Using VASP and r2SCAN+D3(BJ), we calculated the formation energy and lattice parameter a of 10 crystals of space group P4mm, and the table that follows lists them for each crystal.

| crystal | formation energy (eV/atom) | a (Å) |
|---|---|---|
| CuSnO2 | −0.9254 | 3.793 |
| CuSn5O6 | −1.2682 | 3.800 |
| CdCuSnO3 | −0.9438 | 3.804 |
| ZnCu2SnO4 | −0.9175 | 3.830 |
| SnPbO2 | −1.4351 | 3.865 |
| CdSnO2 | −1.1460 | 3.886 |
| MgCdSnO3 | −1.5486 | 4.003 |
| SrSnO2 | −2.1930 | 4.092 |
| In2BiAs | −0.0264 | 4.669 |
| MgTiSe3 | −0.9701 | 4.942 |

A plot of the formation energy against the lattice parameter a would show the points scattered without a clear trend. A mean lattice parameter a of 3.807 Å is found for the 4 crystals that contain copper, against 4.243 Å for all the others.

Calculations of this kind do not show whether all of these crystals can actually be made, and some of them exist only on paper.